Below are the density and elastic constant C12 for 12 crystals with the half-Heusler structure. All values come from LDA calculations that I ran in Quantum ESPRESSO 7.5.

<table>
<tr><th>crystal</th><th>density (g/cm³)</th><th>C12 (GPa)</th></tr>
<tr><td>TiNiSi</td><td>5.46</td><td>119.93</td></tr>
<tr><td>BaHF</td><td>4.60</td><td>37.49</td></tr>
<tr><td>VRuSi</td><td>6.75</td><td>187.88</td></tr>
<tr><td>TiNiGe</td><td>7.01</td><td>117.99</td></tr>
<tr><td>BaMgGe</td><td>4.25</td><td>17.02</td></tr>
<tr><td>CaMgGe</td><td>3.15</td><td>20.02</td></tr>
<tr><td>RuWSi</td><td>11.00</td><td>211.12</td></tr>
<tr><td>AlAgGe</td><td>6.22</td><td>83.46</td></tr>
<tr><td>RuMoSi</td><td>7.99</td><td>198.25</td></tr>
<tr><td>LiAlGe</td><td>3.47</td><td>33.79</td></tr>
<tr><td>LiAlSi</td><td>2.07</td><td>36.79</td></tr>
<tr><td>SrMgGe</td><td>3.77</td><td>17.13</td></tr>
</table>

Density and elastic constant C12 broadly move together. Most crystals with a higher density also have a higher elastic constant C12. One exception is BaMgGe: its density is higher than that of LiAlSi (4.25 g/cm³ against 2.07 g/cm³), yet its elastic constant C12 is lower (17.02 GPa against 36.79 GPa). The elastic constant C12 goes down step by step in CaMgGe 20.02 GPa, SrMgGe 17.13 GPa, BaMgGe 17.02 GPa, as one element is exchanged for the element below it in the same group. Taking only the 3 crystals that contain ruthenium, I get a mean elastic constant C12 of 199.08 GPa, compared with 53.74 GPa for all other entries. I find the highest elastic constant C12 for RuWSi, 211.12 GPa, and the lowest elastic constant C12 for BaMgGe, 17.02 GPa.